Listed below are 12 point defects in crystals that contain arsenic, each with its defect formation energy and outward shift of the neighbours as calculated with r2SCAN in the unnamed plane-wave code.

| crystal | crystal structure | defect | defect formation energy (eV) | mean outward shift of neighbours (Å) |
|---|---|---|---|---|
| Ga3AsP2 | P3m1 | As-on-P antisite (site 1 of 2), cell of 24 atoms | 0.1 | 0.05 |
| GaBAs2 | R3m | As-on-B antisite, cell of 28 atoms | 0.8 | 0.35 |
| LiAsSe2 | C2/m | Se-on-As antisite, cell of 32 atoms | 0.9 | 0.06 |
| BeCdGe2As4 | I-4 | Ge-on-As antisite, cell of 32 atoms | 1.1 | −0.01 |
| GaIn2SbAs2 | P3m1 | Ga-on-Sb antisite (next to 3 Ga and 1 In), cell of 36 atoms | 1.3 | −0.18 |
| MgZn2As2P4 | P-42m | Mg vacancy, cell of 35 atoms | 1.7 | −0.14 |
| In7Sb2As5 | Immm | In vacancy (site 2 of 4), cell of 27 atoms | 1.8 | 0.14 |
| In2SbAs | P-4m2 | As-on-In antisite (next to 4 As), cell of 32 atoms | 2.0 | −0.03 |
| LaOs4As12 | Im-3 | Os-on-As antisite, cell of 34 atoms | 2.5 | −0.10 |
| Ga4In2Sb5As | Pm | Sb vacancy (site 2 of 5), cell of 23 atoms | 3.0 | −0.12 |
| Al3Ga4InSb6As2 | Pm | Sb vacancy (site 6 of 6), cell of 31 atoms | 3.3 | −0.22 |
| In6As5P | Cm | In vacancy (site 3 of 6), cell of 35 atoms | 3.9 | −0.31 |

Where the defect formation energy is higher, the outward shift of the neighbours is usually smaller. For the In vacancy in In7Sb2As5, the defect formation energy of 1.8 eV exceeds the 1.1 eV of the Ge-on-As antisite in BeCdGe2As4, yet its outward shift of the neighbours is larger, 0.14 Å against −0.01 Å, contrary to the trend.

A further exception is found for the As-on-In antisite in In2SbAs and the Ga-on-Sb antisite in GaIn2SbAs2. The As-on-In antisite in In2SbAs has the higher defect formation energy (2.0 eV against 1.3 eV), yet its outward shift of the neighbours of −0.03 Å is larger than the −0.18 Å of the Ga-on-Sb antisite in GaIn2SbAs2. With 3.9 eV, the In vacancy in In6As5P has the highest defect formation energy in the table, and the As-on-P antisite in Ga3AsP2 has the lowest, at 0.1 eV. The 6 crystals that contain indium have a mean defect formation energy of 2.5 eV, the others one of 1.2 eV.

The energies listed are for neutral defects, with atoms exchanged with the pure elements.